The table below lists the distance to the site's neighbours and change in volume per atom of 10 arsenic-doped crystals that contain sulfur, all of which I calculated with MACE-MPA-0 in MACE.

```
crystal     crystal structure                                                                defect  mean distance to neighbours (Å)  change in volume (%)
Ti2CS                P6_3/mmc                                            As-doped, cell of 32 atoms                           2.4203                 3.474
MgS                 rock salt                                            As-doped, cell of 32 atoms                           2.6362                 1.948
La3SO3                    R-3                                            As-doped, cell of 28 atoms                           3.0361                 1.946
Mg2SeS                   R-3m                                            As-doped, cell of 32 atoms                           2.6617                 1.663
InPS4                      C2  As-doped, +0.75% biaxial strain in the (100) plane, cell of 30 atoms                           2.1925                 1.020
Na2In3AgS6               C2/m                                            As-doped, cell of 36 atoms                           2.8146                 0.971
HfSO                    P2_13                                            As-doped, cell of 24 atoms                           2.9761                 0.889
AgGaS2                  I-42d                                            As-doped, cell of 32 atoms                           2.4733                 0.672
Cd4SeS3                  Amm2                                            As-doped, cell of 32 atoms                           2.5884                 0.275
Sn5Se3S2                 C2/m                                            As-doped, cell of 30 atoms                           2.9165                -0.306
```

Comparing the distance to the site's neighbours with the change in volume per atom, I did not see a consistent pattern in these crystals. Averaged over the 3 crystals that contain selenium, the change in volume per atom is 0.544 %. For the remaining crystals the average is 1.560 %. The change in volume per atom ranges from -0.306 % for As-doped Sn5Se3S2 to 3.474 % for As-doped Ti2CS.